### Crystals of space group R3 that contain tin and their formation energy, lattice parameter a and density

The table below holds 9 crystals of space group R3 that contain tin. Its columns give the formation energy, lattice parameter a and density. The values come from calculations with PBEsol in ABINIT. Unlike the other columns, the mean atomic mass is not computed. It is taken from the formula.

```
crystal        formation energy (eV/atom)   a (Å)  mean atomic mass (u)  density (g/cm³)
Ca3Ga3GeSn2H3                      -0.447  7.3737                 53.54            4.747
NaTiSnBiO6                         -2.022  5.5259                 49.45            6.710
Ru4Si3Sn                           -0.459  6.7199                 75.91            9.003
NaSn2BiO6                          -1.572  5.6726                 56.54            7.191
Cd2GeSnO6                          -1.440  5.4112                 51.22            7.475
Li2MoSnO6                          -1.920  5.2374                 32.45            4.808
Ca3Ga3Ge2SnH3                      -0.464  7.2407                 49.70            4.622
Mg2GeSnO6                          -2.136  5.1358                 33.59            5.371
Mg2SiSnO6                          -2.452  5.0448                 29.14            4.834
```

The formation energy and the lattice parameter a tend to go together. A higher formation energy mostly comes with a larger lattice parameter a. One exception is Ru4Si3Sn against Ca3Ga3Ge2SnH3. Ru4Si3Sn has the higher formation energy (-0.459 eV/atom against -0.464 eV/atom). Yet its lattice parameter a is smaller: 6.7199 Å against 7.2407 Å. Of all crystals in the table, Ca3Ga3GeSn2H3 has the largest lattice parameter a, at 7.3737 Å. The smallest lattice parameter a belongs to Mg2SiSnO6, at 5.0448 Å. Among the crystals that contain oxygen, 6 in all, the mean lattice parameter a is 5.3380 Å. Among the remaining ones it is 7.1114 Å.